Band gap, effective electron mass and effective hole mass in a set of crystals of four elements

This table reports calculated band gap, effective electron mass and effective hole mass for 13 crystals of four elements. The calculations were made with LDA in VASP 6.6.1. The crystal structures were relaxed beforehand with a different method, HSE06.

```
crystal      structure  band gap (eV)  electron mass (mₑ)  hole mass (mₑ)
Zn4BeTe2Se3       Imm2          0.993               0.101           0.219
SiGe4Sn3C8        Fmm2          1.421               0.369           0.370
Si3Ge4SnC8        Fmm2          1.554               0.387           0.438
Zn2GaNO2        Cmc2_1          1.115               0.153           0.469
YBi3Se2O4         Amm2          1.298               0.350           0.481
YBiSeO2           Cmcm          1.339               0.527           0.583
GaBiTeO6          P312          2.357               0.477           0.604
Y3BiSe2O4         Amm2          1.605               0.929           0.638
SrAlGaSe4       P4/nbm          1.669               0.324           0.698
ScTaPb2O6         I4/m          2.274               0.289           0.739
Mg2AlAgS4        I-42m          2.188               0.230           1.665
RbK2Nb3O9         P3m1          2.574               0.973           1.674
LaLuGa2O6          R32          3.715               0.432           1.701
```

Where one crystal has a larger effective hole mass than another, its band gap is in most cases larger too. Compared with SiGe4Sn3C8, Zn2GaNO2 has a larger effective hole mass, 0.469 mₑ against 0.370 mₑ. Its band gap, however, is smaller: 1.115 eV for Zn2GaNO2 and 1.421 eV for SiGe4Sn3C8. YBi3Se2O4 and Si3Ge4SnC8 also depart from the tendency. Although the effective hole mass of YBi3Se2O4 is larger, at 0.481 mₑ compared with 0.438 mₑ for Si3Ge4SnC8, its band gap (1.298 eV) is smaller than that of Si3Ge4SnC8 (1.554 eV). The effective hole mass ranges from 0.219 mₑ for Zn4BeTe2Se3 to 1.701 mₑ for LaLuGa2O6. RbK2Nb3O9 and LaLuGa2O6 have nearly the same effective hole mass (1.674 mₑ and 1.701 mₑ), yet their band gaps differ clearly: 2.574 eV against 3.715 eV.